Table of mean nearest-neighbour distance and density: crystals of space group Imm2

We calculated the mean nearest-neighbour distance and density of 11 crystals of space group Imm2 with SevenNet-l3i5 in SevenNet and give the results in the table. The mean atomic mass needs no calculation of the crystal. It is fixed by the chemical formula.

```
crystal	mean atomic mass (u)	mean nearest-neighbour distance (Å)	density (g/cm³)
Pd3Rh5Mo	103	2.693	11.6
ZrHfVN3	60	2.165	9.1
TaNbN2	75	2.239	11.4
Ti2WMoCN	67	2.076	8.9
BaSrHf2O6	68	2.209	7.8
Zr2Ti2VN5	40	2.150	6.2
AlGa2As3	65	2.487	4.5
BaSr3Ni4O8	48	2.083	5.4
Ga5Sb2As2P	77	2.474	5.1
HfTi2WO8	49	1.975	7.0
BaHfAl2O6	47	1.997	6.9
```

No crystal here has a mean nearest-neighbour distance above that of Pd3Rh5Mo, which is 2.693 Å, and none has one below that of HfTi2WO8, which is 1.975 Å. On the whole, the mean nearest-neighbour distance rises with the mean atomic mass: where the mean atomic mass is higher, the mean nearest-neighbour distance tends to be larger too. One case against the tendency: HfTi2WO8 has a mean atomic mass of 49 u and Zr2Ti2VN5 one of 40 u, but the mean nearest-neighbour distance of HfTi2WO8 (1.975 Å) is smaller than that of Zr2Ti2VN5 (2.150 Å).

Some of these crystals exist only on paper. Calculations like these do not show which of them can be made.